We compute the transverse speed of sound, bulk modulus and elastic constant C13 of 16 crystals that contain indium with PET-OMAD-S, using UPET, and collect the results in the table. The mean atomic mass does not come from the calculations but follows from the formula.

```json
[
  {"crystal": "ScAl2InN4 (I-4)", "mean atomic mass (u)": 34, "transverse speed of sound (km/s)": 3.8, "bulk modulus (GPa)": 164.31, "C13 (GPa)": 137},
  {"crystal": "LiInO2 (I4_1/amd)", "mean atomic mass (u)": 38, "transverse speed of sound (km/s)": 3.3, "bulk modulus (GPa)": 114.21, "C13 (GPa)": 76},
  {"crystal": "ScGa3In2N6 (P3m1)", "mean atomic mass (u)": 47, "transverse speed of sound (km/s)": 3.3, "bulk modulus (GPa)": 152.34, "C13 (GPa)": 96},
  {"crystal": "SrIn2H2 (P-3m1)", "mean atomic mass (u)": 64, "transverse speed of sound (km/s)": 2.0, "bulk modulus (GPa)": 38.83, "C13 (GPa)": 17},
  {"crystal": "AlIn5P6 (P-4m2)", "mean atomic mass (u)": 66, "transverse speed of sound (km/s)": 2.7, "bulk modulus (GPa)": 67.21, "C13 (GPa)": 54},
  {"crystal": "Ga2In3AsP4 (R3m)", "mean atomic mass (u)": 68, "transverse speed of sound (km/s)": 2.6, "bulk modulus (GPa)": 66.39, "C13 (GPa)": 38},
  {"crystal": "Al3In2As5 (R3m)", "mean atomic mass (u)": 69, "transverse speed of sound (km/s)": 2.5, "bulk modulus (GPa)": 60.81, "C13 (GPa)": 34},
  {"crystal": "InBAs2 (R3m)", "mean atomic mass (u)": 69, "transverse speed of sound (km/s)": 2.4, "bulk modulus (GPa)": 68.97, "C13 (GPa)": 52},
  {"crystal": "AlGa3InAs5 (R3m)", "mean atomic mass (u)": 73, "transverse speed of sound (km/s)": 2.5, "bulk modulus (GPa)": 61.25, "C13 (GPa)": 33},
  {"crystal": "Ca4In4SbAs3 (R3m)", "mean atomic mass (u)": 81, "transverse speed of sound (km/s)": 2.5, "bulk modulus (GPa)": 43.47, "C13 (GPa)": 28},
  {"crystal": "In2BSb2P (I-4m2)", "mean atomic mass (u)": 86, "transverse speed of sound (km/s)": 2.2, "bulk modulus (GPa)": 62.25, "C13 (GPa)": 50},
  {"crystal": "In5As3P2 (R3m)", "mean atomic mass (u)": 86, "transverse speed of sound (km/s)": 2.3, "bulk modulus (GPa)": 57.03, "C13 (GPa)": 32},
  {"crystal": "In2AgAsSe2 (I-4m2)", "mean atomic mass (u)": 95, "transverse speed of sound (km/s)": 1.7, "bulk modulus (GPa)": 51.70, "C13 (GPa)": 44},
  {"crystal": "Ga6InSb7 (R3m)", "mean atomic mass (u)": 99, "transverse speed of sound (km/s)": 2.1, "bulk modulus (GPa)": 46.33, "C13 (GPa)": 25},
  {"crystal": "InAg6Pb (P4/mmm)", "mean atomic mass (u)": 121, "transverse speed of sound (km/s)": 1.3, "bulk modulus (GPa)": 86.33, "C13 (GPa)": 77},
  {"crystal": "In2HgTe4 (I-4)", "mean atomic mass (u)": 134, "transverse speed of sound (km/s)": 1.5, "bulk modulus (GPa)": 22.91, "C13 (GPa)": 19}
]
```

A higher elastic constant C13 tends to go with a higher bulk modulus in this set. In2AgAsSe2 and AlGa3InAs5 run against this tendency: In2AgAsSe2 has the higher elastic constant C13 of the two (44 GPa against 33 GPa), yet its bulk modulus, 51.70 GPa, is lower than that of AlGa3InAs5, 61.25 GPa. The elastic constant C13 ranges from 17 GPa for SrIn2H2 to 137 GPa for ScAl2InN4.